For 9 crystals that contain magnesium, the table gives the effective electron mass, volume per atom and band gap as calculated with r2SCAN in the unnamed plane-wave code.

```json
[
  {"crystal": "YMgScO4", "structure": "Aem2", "electron mass (mₑ)": 1.153, "volume per atom (Å³)": 11.8, "band gap (eV)": 4.16},
  {"crystal": "MgSc2HfO6", "structure": "P-3m1", "electron mass (mₑ)": 0.972, "volume per atom (Å³)": 12.2, "band gap (eV)": 3.60},
  {"crystal": "MgGeSnO5", "structure": "Amm2", "electron mass (mₑ)": 0.304, "volume per atom (Å³)": 11.8, "band gap (eV)": 2.63},
  {"crystal": "Mg4Si3SnN8", "structure": "P3m1", "electron mass (mₑ)": 0.260, "volume per atom (Å³)": 11.5, "band gap (eV)": 1.34},
  {"crystal": "MgZnS2", "structure": "P3m1", "electron mass (mₑ)": 0.224, "volume per atom (Å³)": 21.1, "band gap (eV)": 3.05},
  {"crystal": "Mg3Zn3SeS5", "structure": "P3m1", "electron mass (mₑ)": 0.221, "volume per atom (Å³)": 21.7, "band gap (eV)": 2.46},
  {"crystal": "MgZn2CdS4", "structure": "P3m1", "electron mass (mₑ)": 0.207, "volume per atom (Å³)": 21.7, "band gap (eV)": 2.19},
  {"crystal": "MgZnCd2O4", "structure": "P3m1", "electron mass (mₑ)": 0.191, "volume per atom (Å³)": 14.0, "band gap (eV)": 0.59},
  {"crystal": "MgGeN2", "structure": "R3m", "electron mass (mₑ)": 0.159, "volume per atom (Å³)": 11.9, "band gap (eV)": 0.65}
]
```

A larger effective electron mass mostly goes with a larger band gap in this table. Mg4Si3SnN8 goes against this tendency. Its effective electron mass is larger than that of Mg3Zn3SeS5 (0.260 mₑ against 0.221 mₑ), yet its band gap, 1.34 eV, is smaller than the 2.46 eV of Mg3Zn3SeS5.

Not all of these crystals are necessarily possible to make, and some exist only on paper. Calculations like these cannot settle that question.